The Poisson's ratio and elastic constant C13 below were calculated for 13 crystals that contain arsenic with PET-OMat-S, using UPET.

\begin{tabular}{lrrr}
\hline
crystal & structure & Poisson's ratio & C13 (GPa) \\
\hline
MnCdAsCl & R3m & 0.388 & 22.45 \\
Al2BAsP2 & I-4m2 & 0.262 & 65.64 \\
ThAs2 & P4/nmm & 0.319 & 63.80 \\
Al2Ga6AsP7 & P3m1 & 0.245 & 31.67 \\
MgMn6Al2GaAs3 & P-6m2 & 0.241 & 32.01 \\
NiAs2O6 & P-31m & 0.273 & 59.61 \\
Al5GaAs3N3 & P3m1 & 0.290 & 62.58 \\
Ga2BiAs & P3m1 & 0.313 & 20.01 \\
AlGa5Sb3As3 & R3 & 0.248 & 20.35 \\
GaIn2Sb2As & P3m1 & 0.278 & 22.02 \\
Ga3SbAs2 & P3m1 & 0.240 & 25.49 \\
Al7Sb2As2P3 & R3m & 0.264 & 34.64 \\
AlBAsN & P3m1 & 0.217 & 47.41 \\
\hline
\end{tabular}

In this table, elastic constant C13 and Poisson's ratio show no clear relation.